**Results for crystals that contain chromium: density, density of states near the Fermi level and mean nearest-neighbour distance**

The calculations used r2SCAN as implemented in VASP 6.6.1. They were carried out for 15 crystals that contain chromium. The table gives the resulting density, density of states near the Fermi level and mean nearest-neighbour distance. The mean atomic mass depends only on the formula. It is not an output of the calculations.

| crystal | structure | density (g/cm³) | DOS within 0.2 eV of the Fermi level (states/eV per atom) | mean nearest-neighbour distance (Å) | mean atomic mass (u) |
|---|---|---|---|---|---|
| TiCrC2 | R-3m | 5.6 | 0.470 | 2.076 | 30.97 |
| VCrB2 | Amm2 | 6.0 | 0.522 | 1.981 | 31.14 |
| Ti3CrCN3 | Cm | 5.5 | 0.308 | 2.083 | 31.20 |
| CrB | I4_1/amd | 6.3 | 0.497 | 1.959 | 31.40 |
| Ti2CrN3 | P-3m1 | 5.6 | 0.376 | 2.094 | 31.63 |
| MnCr3AlGa | P4mm | 7.1 | 0.618 | 2.422 | 51.27 |
| NbCr2MoN2 | P4mm | 8.2 | 0.386 | 2.056 | 53.48 |
| CrGe | P6_3/mmc | 5.4 | 0.645 | 2.422 | 62.31 |
| Cr3Mo3Si2 | R32 | 8.0 | 0.588 | 2.408 | 62.50 |
| TaCrMo2P4 | Pmm2 | 8.0 | 0.436 | 2.424 | 68.59 |
| Ta2CrMoP4 | P3m1 | 9.0 | 0.507 | 2.438 | 79.22 |
| Cr2SbTe | P-6m2 | 6.6 | 0.292 | 2.805 | 88.34 |
| MnCrTe2 | P4/mmm | 6.2 | 0.280 | 2.898 | 90.53 |
| Cr3Re7 | P3m1 | 17.4 | 1.042 | 2.596 | 145.95 |
| CrW4 | R-3m | 17.5 | 0.476 | 2.674 | 157.47 |

The highest density in the table belongs to CrW4, with 17.5 g/cm³. The lowest belongs to CrGe, with 5.4 g/cm³. The mean atomic mass and the density tend to rise together. This holds for most, though not necessarily all, entries. An exception appears with MnCrTe2 and NbCr2MoN2. With 90.53 u, MnCrTe2 has the higher mean atomic mass, while NbCr2MoN2 has 53.48 u. The density of MnCrTe2, 6.2 g/cm³, is lower than the 8.2 g/cm³ of NbCr2MoN2. Despite heavier atoms, MnCrTe2 has the lower density. This follows from its volume per atom of 24.36 Å³. The corresponding value for NbCr2MoN2 is 10.83 Å³. The volume ratio exceeds the mass ratio. A further counterexample is CrGe compared with VCrB2. The mean atomic mass of CrGe is 62.31 u. The mean atomic mass of VCrB2 is 31.14 u. Even so, the density of CrGe is lower: 5.4 g/cm³ for CrGe against 6.0 g/cm³ for VCrB2. The heavier atoms of CrGe would raise its density. Their larger volume lowers it more. The volumes per atom are 19.23 Å³ for CrGe and 8.59 Å³ for VCrB2. This accounts for CrGe being the less dense crystal.